Here we have 11 crystals that contain germanium, and for each one the bulk modulus, density and shear modulus were calculated with PET-OMat-S, using UPET.

```
crystal              bulk modulus (GPa)  density (g/cm³)  shear modulus (GPa)
NiPdGe (Pmn2_1)                   124.6              9.5                23.31
YCoGe5 (P4/mmm)                    81.6              6.7                25.92
Sr2Al2GaGe (Pmm2)                  44.2              3.9                35.50
Si3Ge5SnPb (P1)                    55.4              5.1                37.11
LaCoNiGe2 (P4/nmm)                102.9              7.7                41.44
Ti2Pt2Si3Ge (Pm)                  129.2              8.4                47.75
Si7Ge8Sn (Pm)                      67.9              4.1                48.14
Si3Ge5 (P-43m)                     68.8              4.1                50.70
Ru6SiGe2 (P-6)                    214.4             10.1                61.73
Co3PdSi3Ge (Pm)                   168.0              7.1                74.43
ZrTi2VSi6Ge2 (C222)               135.0              5.1                96.35
```

There is a tendency here: where the density is higher, the bulk modulus is usually higher too. The tendency does not hold for every pair. NiPdGe has the higher density (9.5 g/cm³ against 7.1 g/cm³ for Co3PdSi3Ge), yet its bulk modulus of 124.6 GPa is lower than that of Co3PdSi3Ge, at 168.0 GPa. If you run down the column, Ru6SiGe2 has the highest density at 10.1 g/cm³, and Sr2Al2GaGe has the lowest at 3.9 g/cm³.